**Calculated mean nearest-neighbour distance and static permittivity of crystals of three elements**

We calculate the mean nearest-neighbour distance and static permittivity of 11 crystals of three elements with r2SCAN, using the unnamed plane-wave code, and collect the results in the table below. We take the mean atomic mass directly from the formula, not from the calculations.

```
crystal                mean nearest-neighbour distance (Å)  mean atomic mass (u)  static relative permittivity
MgTiO3 (R3c)                                        1.8885                  24.0                          21.9
TiSiC2 (P3m1)                                       1.9343                  25.0                          17.7
B4As3P (Cm)                                         2.0167                  37.4                           9.1
YNbO4 (C2/c)                                        1.9518                  41.0                          19.5
Si2PbN4 (I-42d)                                     1.7988                  45.6                          15.3
LiInS2 (Pna2_1)                                     2.4489                  46.5                           7.5
AgGaS2 (P3m1)                                       2.4441                  60.4                          32.9
TiCoSb (half-Heusler)                               2.5343                  76.2                          29.4
YAuO2 (P6_3/mmc)                                    2.0847                  79.5                          11.1
BaPb3O4 (I4mm)                                      2.3389                 102.9                          16.2
HfRhSb (half-Heusler)                               2.7130                 134.4                          20.6
```

In this table the static permittivity and the mean nearest-neighbour distance show no clear relation. The largest value of the static permittivity belongs to AgGaS2 (32.9) and the smallest to LiInS2 (7.5).